Below are the density of states near the Fermi level and distance to the site's neighbours of 9 point defects in crystals that contain selenium. None of these numbers comes from experiment. They were all calculated in the unnamed code at the PBEsol level.

| crystal | crystal structure | defect | DOS within 0.4 eV of the Fermi level (states/eV per atom) | mean distance to neighbours (Å) |
|---|---|---|---|---|
| PdSe2 | Pa-3 | Pb-doped, cell of 24 atoms | 0.5 | 2.9354 |
| Ag4TeSe5 | I4/m | Cl-doped, cell of 30 atoms | 0.4 | 2.8152 |
| Cd2SnSe2S | P3m1 | 12.5% Ga | 0.2 | 2.7652 |
| GaInSe3 | R32 | Zn-doped, cell of 30 atoms | 0.4 | 2.6407 |
| Cu3BiSe4 | I-42m | Zr-doped, cell of 32 atoms | 0.6 | 2.5638 |
| VSe2 | – | Al-doped, sheet, cell of 36 atoms | 0.6 | 2.4869 |
| TiPtTeSe3 | – | P-doped, sheet, cell of 36 atoms | 0.2 | 2.4727 |
| Ni3Se4 | C2/m | 6.25% S | 0.6 | 2.3544 |
| Cu3SbSe4 | Pmn2_1 | P-doped, cell of 32 atoms | 0.4 | 2.2834 |

Look at the density of states near the Fermi level and distance to the site's neighbours columns side by side. No clear trend appears in this set. In this set, Pb-doped PdSe2 has the largest distance to the site's neighbours: 2.9354 Å. P-doped Cu3SbSe4 lies at the other end, with 2.2834 Å.